## Computed minimum direct gap, surface energy and ionisation energy for films that contain yttrium

The minimum direct gap, surface energy and ionisation energy of the 11 films that contain yttrium in the following table are calculated values, obtained with LDA as implemented in Quantum ESPRESSO 7.5.

| crystal | crystal structure | film | minimum direct gap (eV) | surface energy (J/m²) | ionisation energy (eV) |
|---|---|---|---|---|---|
| YSc5N6(100) | C2/m | 9.6 Å | 0.5 | 3.09 | 3.63 |
| Y3C2Br(11-20) | P-3m1 | 7.2 Å | 0.5 | 1.62 | 2.87 |
| YClO(101) | P4/nmm | 13.2 Å | 4.4 | 1.19 | 6.45 |
| Y2Ni2SiTe(11-20) | R3m | 8.6 Å | 0.2 | 1.48 | 3.49 |
| LaYSc2O6(010) | Cm | 3.4 Å | 2.9 | 1.26 | 5.46 |
| YAgSe2(11-20) | P3m1 | 4.1 Å | 1.9 | 0.56 | 5.60 |
| YSc2AlN4(11-20) | R3m | 4.7 Å | 1.2 | 2.68 | 3.82 |
| YAlO3(11-20) | P3m1 | 5.0 Å | 3.5 | 0.66 | 6.37 |
| LaYO3(11-20) | P-3m1 | 7.5 Å | 2.8 | 1.36 | 4.38 |
| NaYF4(11-20) | R-3m | 7.7 Å | 6.1 | 0.66 | 7.74 |
| YScAlN3(11-20) | P3m1 | 6.3 Å | 1.4 | 2.23 | 3.64 |

Of all the crystals in the table, NaYF4(11-20) shows the highest ionisation energy (7.74 eV) and Y3C2Br(11-20) the lowest (2.87 eV). The ionisation energy and the minimum direct gap tend to rise together: where the ionisation energy is higher, the minimum direct gap is mostly larger too. Y2Ni2SiTe(11-20) and Y3C2Br(11-20) go against this: Y2Ni2SiTe(11-20) has the higher ionisation energy of the two (3.49 eV against 2.87 eV), yet its minimum direct gap is smaller (0.2 eV against 0.5 eV). Averaged over the 3 entries that contain nitrogen, the ionisation energy is 3.70 eV, compared with 5.29 eV for the rest.